### Surface energy, work function, mean nearest-neighbour distance and density of states near the Fermi level of films with (0001) faces

VASP 6.6.1 calculations with PBE provided the surface energy, work function, mean nearest-neighbour distance and density of states near the Fermi level of the 9 films with (0001) faces in the table.

| crystal | crystal structure | film | surface energy (J/m²) | work function (eV) | mean nearest-neighbour distance (Å) | DOS within 0.2 eV of the Fermi level (states/eV per atom) |
|---|---|---|---|---|---|---|
| Lu(0001) | hcp | 10.9 Å | 1.15 | 3.36 | 3.37 | 2.34 |
| Ti(0001) | P6/mmm | 10.4 Å | 2.46 | 3.59 | 2.71 | 1.40 |
| LiAg2(0001) | P-3m1 | 20.4 Å | 0.55 | 3.97 | 2.76 | 0.29 |
| Zr(0001) | hcp | 10.3 Å | 1.61 | 4.17 | 3.05 | 1.57 |
| Ag(0001) | P6_3/mmc | 12.1 Å | 0.70 | 4.50 | 2.92 | 0.29 |
| Re(0001) | P6_3/mmc | 6.7 Å | 2.87 | 5.03 | 2.69 | 1.14 |
| Ni(0001) | hcp | 18.4 Å | 1.84 | 5.07 | 2.48 | 2.08 |
| Rh(0001) | hcp | 17.5 Å | 1.99 | 5.22 | 2.68 | 1.87 |
| Pt2Rh(0001) | CdI2 type | 6.8 Å | 1.40 | 5.61 | 2.74 | 2.22 |

Of the crystals listed, Re(0001) has the highest surface energy (2.87 J/m²) and LiAg2(0001) the lowest (0.55 J/m²). In general, the surface energy is lower where the mean nearest-neighbour distance is larger. Although Lu(0001) has a larger mean nearest-neighbour distance than LiAg2(0001) (3.37 Å and 2.76 Å), its surface energy of 1.15 J/m² is higher than the 0.55 J/m² of LiAg2(0001). Although their mean nearest-neighbour distance is almost equal, 2.71 Å for Ti(0001) and 2.74 Å for Pt2Rh(0001), the two differ clearly in surface energy: 2.46 J/m² against 1.40 J/m².